## Calculated density, net spin moment per atom and volume per atom of crystals that contain iron

For 14 crystals that contain iron, the table gives the density, net spin moment per atom and volume per atom as calculated with PBEsol. The calculations were run in the unnamed plane-wave code. The mean atomic mass in the table is not a result of the calculations. It follows directly from the chemical formula.

```
crystal,density (g/cm³),mean atomic mass (u),net moment per atom (μB),volume per atom (Å³)
RbFeBr4 (P4/mmm),3.7,76.82,0.000,34.021
Al4FeOs (Pmc2_1),7.3,59.00,0.031,13.333
V4Fe7RhSi4 (P-43m),7.6,50.62,0.255,11.066
Cr2FeO4 (spinel),5.3,31.98,0.285,10.100
Fe2SbAs (Amm2),8.5,77.09,0.512,14.991
TiFe2BiO6 (R3),6.7,46.45,0.900,11.463
Fe3Ni5PdPt3 (Pmmm),12.9,96.06,1.147,12.320
FeCo2Si (Heusler),7.9,50.45,1.307,10.671
Mn3Fe2Ni4Pt3 (Pm),12.5,91.38,1.312,12.146
Fe2CoNi2 (I4/mmm),9.0,57.60,1.495,10.662
Fe7Co4Ni3 (Pm),8.8,57.34,1.820,10.803
Fe5CoNi2 (Cmm2),8.7,56.94,1.829,10.841
Fe5Ni2 (C2/m),8.6,56.66,1.846,10.908
Fe6CoPt (R-3m),10.4,73.64,2.257,11.799
```

The volume per atom ranges from 10.100 Å³ for Cr2FeO4 to 34.021 Å³ for RbFeBr4. As a general tendency, the mean atomic mass and the volume per atom rise together: crystals whose mean atomic mass is higher usually have a larger volume per atom.

TiFe2BiO6 and Fe2CoNi2 are one counterexample. The mean atomic mass of Fe2CoNi2 (57.60 u) is higher than that of TiFe2BiO6 (46.45 u), but the volume per atom of Fe2CoNi2 (10.662 Å³) is smaller than that of TiFe2BiO6 (11.463 Å³). For RbFeBr4 the mean atomic mass is 76.82 u, and for Fe2SbAs it is 77.09 u, which is almost the same. The volume per atom, on the other hand, is 34.021 Å³ for RbFeBr4 and 14.991 Å³ for Fe2SbAs.